Computed lattice parameter a and band gap of selected crystals of space group I-42d

The calculations used vdW-DF-C09 as implemented in SIESTA 5.4.2. They were carried out for 11 crystals of space group I-42d. The table gives the resulting lattice parameter a and band gap. The column of mean atomic mass was not calculated. It is derived from each formula.

```
crystal	a (Å)	band gap (eV)	mean atomic mass (u)
CaGeN2	5.4951	2.59	35.18
CaTiN2	5.4382	2.47	28.99
AlCuTe2	6.0660	1.21	86.43
AlCuSe2	5.6219	1.11	62.12
AgGaS2	5.7444	1.05	60.43
CdGeN2	4.9478	0.70	53.26
CdGeP2	5.7645	0.69	61.75
GaAgSe2	6.0385	0.29	83.88
GaCuTe2	6.0653	0.29	97.12
GaAgTe2	6.3737	0.24	108.20
CdGeAs2	6.0067	0.00	83.72
```

- In most pairs of crystals, the one with the higher mean atomic mass has the smaller band gap.
- AlCuTe2 and CdGeP2 go against this tendency. AlCuTe2 has the higher mean atomic mass, 86.43 u against 61.75 u. Yet its band gap is larger, 1.21 eV against 0.69 eV.
- Taken together, the 3 crystals that contain nitrogen average 1.92 eV in band gap. The remaining crystals average 0.61 eV.